Fermi velocity and density of states near the Fermi level across crystals of space group P4/mmm

Each row is one of 10 crystals of space group P4/mmm, with its Fermi velocity and density of states near the Fermi level as calculated with LDA in FLEUR. These calculations start from structures relaxed earlier with another method, namely PBE.

| crystal | mean Fermi velocity (×10⁵ m/s) | DOS within 0.2 eV of the Fermi level (states/eV per atom) |
|---|---|---|
| FeCo3 | 2.8 | 1.22 |
| MnGa | 4.7 | 0.53 |
| Al2Mo | 4.2 | 0.51 |
| MnAl2Ni | 4.0 | 0.49 |
| GaHgTeSe | 8.0 | 0.43 |
| InCu | 11.2 | 0.37 |
| Al2CuAg | 9.3 | 0.36 |
| ScAgSe2 | 5.1 | 0.34 |
| Al2Ir | 8.4 | 0.33 |
| AlGeAsSe | 9.2 | 0.20 |

As a rough rule in this table, a higher Fermi velocity goes along with a lower density of states near the Fermi level, with some exceptions. One exception is InCu against Al2Ir: InCu has the higher Fermi velocity (11.2 ×10⁵ m/s against 8.4 ×10⁵ m/s), yet its density of states near the Fermi level is higher, 0.37 states/eV per atom against 0.33 states/eV per atom.

Look also at MnGa and MnAl2Ni. With 4.7 ×10⁵ m/s against 4.0 ×10⁵ m/s, MnGa has the higher Fermi velocity, but its density of states near the Fermi level of 0.53 states/eV per atom is higher than the 0.49 states/eV per atom of MnAl2Ni, so this pair breaks the tendency as well. If we look down the Fermi velocity column, InCu has the highest Fermi velocity, 11.2 ×10⁵ m/s, while FeCo3 has the lowest Fermi velocity, 2.8 ×10⁵ m/s.